Each row is one of 8 crystals of space group P3m1. The columns give the maximum atomic spin moment, formation energy, density of states near the Fermi level and degree of spin polarisation near the Fermi level. These are calculated values, obtained with PBEsol in GPAW 26.7.0.

```json
[
  {"crystal": "MnSnBiN", "max. spin moment of an atom (μB)": 3.534, "formation energy (eV/atom)": 0.334, "DOS within 0.2 eV of the Fermi level (states/eV per atom)": 0.543, "degree of spin polarisation (%)": 1.3},
  {"crystal": "Ni2AgIr3", "max. spin moment of an atom (μB)": 0.740, "formation energy (eV/atom)": 0.198, "DOS within 0.2 eV of the Fermi level (states/eV per atom)": 1.298, "degree of spin polarisation (%)": 14.7},
  {"crystal": "NiIr", "max. spin moment of an atom (μB)": 0.238, "formation energy (eV/atom)": 0.085, "DOS within 0.2 eV of the Fermi level (states/eV per atom)": 1.517, "degree of spin polarisation (%)": 21.1},
  {"crystal": "Al4CoCu3", "max. spin moment of an atom (μB)": 0.976, "formation energy (eV/atom)": -0.005, "DOS within 0.2 eV of the Fermi level (states/eV per atom)": 0.543, "degree of spin polarisation (%)": 23.8},
  {"crystal": "MnHgSeS", "max. spin moment of an atom (μB)": 4.157, "formation energy (eV/atom)": -0.221, "DOS within 0.2 eV of the Fermi level (states/eV per atom)": 0.076, "degree of spin polarisation (%)": 35.5},
  {"crystal": "AlCoRh", "max. spin moment of an atom (μB)": 0.990, "formation energy (eV/atom)": -0.248, "DOS within 0.2 eV of the Fermi level (states/eV per atom)": 0.881, "degree of spin polarisation (%)": 35.6},
  {"crystal": "AlCoAu", "max. spin moment of an atom (μB)": 0.952, "formation energy (eV/atom)": -0.043, "DOS within 0.2 eV of the Fermi level (states/eV per atom)": 0.737, "degree of spin polarisation (%)": 37.2},
  {"crystal": "AlCo", "max. spin moment of an atom (μB)": 1.281, "formation energy (eV/atom)": -0.042, "DOS within 0.2 eV of the Fermi level (states/eV per atom)": 0.907, "degree of spin polarisation (%)": 44.1}
]
```

As a rule of thumb, a higher degree of spin polarisation near the Fermi level comes with a lower formation energy in this table. Some crystals do not follow it. The trend does not hold for AlCo and MnHgSeS. Degree of spin polarisation near the Fermi level: 44.1 % for AlCo, 35.5 % for MnHgSeS. Formation energy: -0.042 eV/atom for AlCo, -0.221 eV/atom for MnHgSeS. So AlCo has the higher degree of spin polarisation near the Fermi level, but its formation energy is higher. The 4 crystals that contain cobalt have a mean formation energy of -0.085 eV/atom. The others have a mean of 0.099 eV/atom.